# Results for crystals that contain germanium: densities of states near the Fermi level

The calculations used MS2 as implemented in GPAW. They were carried out for 10 crystals that contain germanium. The table gives the resulting densities of states near the Fermi level. The crystal structures had been relaxed with r2SCAN before these calculations. The mean atomic mass was taken from the formula. The calculations do not affect it.

| crystal | structure | mean atomic mass (u) | DOS within 0.2 eV of the Fermi level (states/eV per atom) |
|---|---|---|---|
| PdPt3SiGe3 | Pm | 117 | 0.27 |
| CoNiPt2Ge4 | Pm | 100 | 0.37 |
| GeSn | Amm2 | 96 | 0.39 |
| Ga5GeSn2 | P3m1 | 82 | 0.42 |
| NbGe2 | I4/mmm | 79 | 0.31 |
| Ge7C | Amm2 | 65 | 0.10 |
| TiGe | NiAs type | 60 | 0.40 |
| Si3Ge2SnC2 | Pm | 47 | 0.22 |
| Ti2Si3Ge | C2 | 42 | 0.35 |
| Si7Ge | R-3m | 34 | 0.43 |

The densities of states near the Fermi level and the mean atomic masses of these crystals appear unrelated. Si7Ge has the highest density of states near the Fermi level of the table, 0.43 states/eV per atom. Ge7C has the lowest, 0.10 states/eV per atom.